### Crystals that contain oxygen compared by band gap and volume per atom

For 11 crystals that contain oxygen the table gives band gap and volume per atom. The numbers were calculated with PBE, run in Quantum ESPRESSO 7.5. PBE tends to give band gaps that are smaller than measured.

| crystal | band gap (eV) | volume per atom (Å³) |
|---|---|---|
| Ag3AsO4 (P-43n) | 0.00 | 15.07 |
| BaCaV2O6 (P-6m2) | 0.00 | 13.08 |
| V2O3 (R-3m) | 0.00 | 18.89 |
| Sr2CoReO6 (I4/m) | 0.00 | 12.49 |
| VFeO4 (Cmmm) | 0.00 | 9.49 |
| Li8NbO6 (R-3) | 0.00 | 8.83 |
| Hf2TiGeO8 (Pmmm) | 1.71 | 11.54 |
| LaSc2BiO6 (I-42m) | 2.22 | 13.35 |
| ZrTiO4 (I-4m2) | 2.26 | 13.12 |
| KLi7O4 (P-43m) | 3.89 | 10.23 |
| Sr2HfGeO6 (Fm-3m) | 4.22 | 12.70 |

There is no clear pattern between band gap and volume per atom across these crystals. The largest volume per atom belongs to V2O3, at 18.89 Å³, and the smallest volume per atom to Li8NbO6, at 8.83 Å³.